The data set covers 17 crystals of space group P-6m2 that contain beryllium. Their density and volume per atom are computed values, from PBE calculations run in VASP. The column giving mean atomic mass is obtained from each formula and is not an outcome of the calculations.

| crystal | mean atomic mass (u) | density (g/cm³) | volume per atom (Å³) |
|---|---|---|---|
| ZnBeSe | 51.1 | 5.1 | 16.51 |
| Be3B | 9.5 | 2.1 | 7.57 |
| ZnBe4Te | 38.2 | 3.5 | 18.17 |
| Be3Bi2 | 89.0 | 7.8 | 18.98 |
| ZnBe2O3 | 21.9 | 3.1 | 11.58 |
| Zn2BeO3 | 31.3 | 4.5 | 11.46 |
| Be3Te | 38.7 | 2.9 | 22.50 |
| K3Be | 31.6 | 0.9 | 55.38 |
| BeB | 9.9 | 2.3 | 7.06 |
| Sr2Be2Te3 | 82.3 | 3.8 | 36.02 |
| MgBe2SeO2 | 25.5 | 3.2 | 13.06 |
| Be3Te2S | 52.4 | 3.9 | 22.27 |
| Be3Te4 | 76.8 | 3.3 | 39.05 |
| Be2CN | 11.0 | 2.3 | 7.82 |
| Be3AgRh4 | 68.3 | 9.1 | 12.42 |
| ZnBeSe2 | 58.1 | 3.7 | 25.90 |
| Be3CdO4 | 25.4 | 4.9 | 8.55 |

The values of volume per atom span from 7.06 Å³ (BeB) up to 55.38 Å³ (K3Be). In most cases, the entries with a larger volume per atom are also those with a higher mean atomic mass.

One counter-example is K3Be, whose volume per atom of 55.38 Å³ is larger than the 18.98 Å³ of Be3Bi2. Even so, its mean atomic mass is lower, at 31.6 u compared with 89.0 u. Be3Te and Be3AgRh4 also run against the trend. At 22.50 Å³, the volume per atom of Be3Te is larger than that of Be3AgRh4, which is 12.42 Å³. Even so, Be3Te has the lower mean atomic mass: 38.7 u, compared with 68.3 u for Be3AgRh4.